### Crystals that contain oxygen, calculated band gap and effective hole mass

VASP calculations with r2SCAN+rVV10 gave the band gap and effective hole mass of the 10 crystals that contain oxygen tabulated below. Geometries come from a prior relaxation with r2SCAN. Unlike the other columns, the mean atomic mass comes from the formula alone.

| crystal | structure | mean atomic mass (u) | band gap (eV) | hole mass (mₑ) |
|---|---|---|---|---|
| Na2CaSiO4 | I-42m | 22.3 | 4.5 | 3.960 |
| KLaZr2O6 | I-42m | 45.6 | 4.2 | 1.343 |
| TaAl2PO8 | P2 | 32.8 | 4.1 | 1.759 |
| KHf2BiO6 | Amm2 | 70.1 | 4.0 | 1.743 |
| CaHf2PbO6 | I-42m | 70.0 | 3.9 | 1.299 |
| ZrHfGeO6 | P3m1 | 48.7 | 2.7 | 1.038 |
| Hf2TiO6 | P-3m1 | 55.6 | 2.2 | 0.698 |
| NaInO2 | I-42d | 42.5 | 1.9 | 0.972 |
| K2NbSbO6 | Amm2 | 38.9 | 1.2 | 1.260 |
| ZnGeO2 | R-3m | 42.5 | 0.6 | 0.662 |

Crystals with a larger band gap mostly have a larger effective hole mass. The tendency fails for Hf2TiO6 compared with K2NbSbO6: band gap 2.2 eV against 1.2 eV, yet effective hole mass 0.698 mₑ against 1.260 mₑ, so its effective hole mass is smaller despite its larger band gap. The band gap ranges from 0.6 eV for ZnGeO2 to 4.5 eV for Na2CaSiO4.

Not all of these crystals need be makeable. Calculations of this kind do not decide that, and some exist only on paper.